Calculated band gap and maximum atomic spin moment for crystals that contain phosphorus

Using GPAW 26.7.0 and r2SCAN, the band gap and maximum atomic spin moment were calculated for 8 crystals that contain phosphorus, as listed in the table below. Before these calculations, all structures had been relaxed with rev-vdW-DF2.

| crystal | structure | band gap (eV) | max. spin moment of an atom (μB) |
|---|---|---|---|
| MnPS3 | C2/m | 1.681 | 4.25 |
| NiPS3 | C2/m | 1.384 | 1.38 |
| CrPS4 | C2/m | 1.132 | 2.76 |
| FePS3 | C2/m | 0.857 | 3.31 |
| Mn2AsPS6 | Cm | 0.000 | 3.80 |
| MnCrP2S6 | C2 | 0.000 | 4.12 |
| MoPF | P-6m2 | 0.000 | 0.30 |
| Mn2PBr | R3m | 0.000 | 3.70 |

The maximum atomic spin moment and the band gap vary largely independently of each other across the table.